Below are the band gap and effective electron mass of 11 crystals that contain hydrogen, all calculated with PBE using SIESTA. The geometries come from a prior relaxation carried out with PBEsol.

<table>
<tr><th>crystal</th><th>band gap (eV)</th><th>electron mass (mₑ)</th></tr>
<tr><td>CsKMnH6 (F-43m)</td><td>2.582</td><td>3.1</td></tr>
<tr><td>LiTaNbHO6 (R3)</td><td>2.845</td><td>1.5</td></tr>
<tr><td>La4HN3F2 (Pm)</td><td>1.409</td><td>1.1</td></tr>
<tr><td>NaLiB2H8 (Amm2)</td><td>6.618</td><td>0.9</td></tr>
<tr><td>Na2AsPH8O10 (Pm)</td><td>4.375</td><td>0.7</td></tr>
<tr><td>NaPH4O5 (P2_1/m)</td><td>5.550</td><td>0.5</td></tr>
<tr><td>Na2PtH4 (I4/mmm)</td><td>2.138</td><td>0.5</td></tr>
<tr><td>RbAlH8N4 (P4/n)</td><td>3.398</td><td>0.4</td></tr>
<tr><td>Na2H2SO (Pm)</td><td>3.037</td><td>0.4</td></tr>
<tr><td>AlHO2 (Pa-3)</td><td>5.476</td><td>0.4</td></tr>
<tr><td>InHO2 (Pa-3)</td><td>1.717</td><td>0.2</td></tr>
</table>

I see no clear connection between the effective electron mass and the band gap of these crystals. In this set, NaLiB2H8 has the largest band gap and La4HN3F2 the smallest band gap, with values of 6.618 eV and 1.409 eV.